Overview of mean nearest-neighbour distance and surface energy for films with (11-20) faces

Below are 11 films with (11-20) faces with their mean nearest-neighbour distance and surface energy, as calculated in SevenNet 0.13.0 with SevenNet-0.

| crystal | crystal structure | film | mean nearest-neighbour distance (Å) | surface energy (J/m²) |
|---|---|---|---|---|
| GaAlN2(11-20) | P3m1 | 6.3 Å | 1.854 | 1.90 |
| NaTiO2(11-20) | R-3m | 7.5 Å | 2.068 | 0.76 |
| Mg2ZnCdS4(11-20) | R-3m | 7.4 Å | 2.422 | 0.54 |
| HfMoN2(11-20) | P-6m2 | 7.2 Å | 2.038 | 0.53 |
| MgZn4S5(11-20) | R3m | 5.8 Å | 2.307 | 0.50 |
| Pb2SeS(11-20) | R-3m | 6.5 Å | 2.865 | 0.45 |
| GaInSbAs(11-20) | R3m | 6.5 Å | 2.562 | 0.39 |
| CrSi(11-20) | P6_3/mmc | 6.2 Å | 2.293 | 0.31 |
| MgCdSe2(11-20) | R-3m | 3.9 Å | 2.571 | 0.29 |
| NaBiTeSe(11-20) | R3m | 8.7 Å | 2.841 | 0.25 |
| CdHgSeS(11-20) | R3m | 8.6 Å | 2.557 | 0.20 |

In terms of surface energy, CdHgSeS(11-20) sits at the low end with 0.20 J/m² and GaAlN2(11-20) at the high end with 1.90 J/m². There is a rough trend that the surface energy is lower where the mean nearest-neighbour distance is larger. Pb2SeS(11-20) and CdHgSeS(11-20) go the other way. Although the mean nearest-neighbour distance of Pb2SeS(11-20) (2.865 Å) is larger than that of CdHgSeS(11-20) (2.557 Å), the surface energy of Pb2SeS(11-20) (0.45 J/m²) is higher than that of CdHgSeS(11-20) (0.20 J/m²). Averaged over the 4 crystals that contain selenium, the surface energy is 0.30 J/m². For the rest it is 0.70 J/m².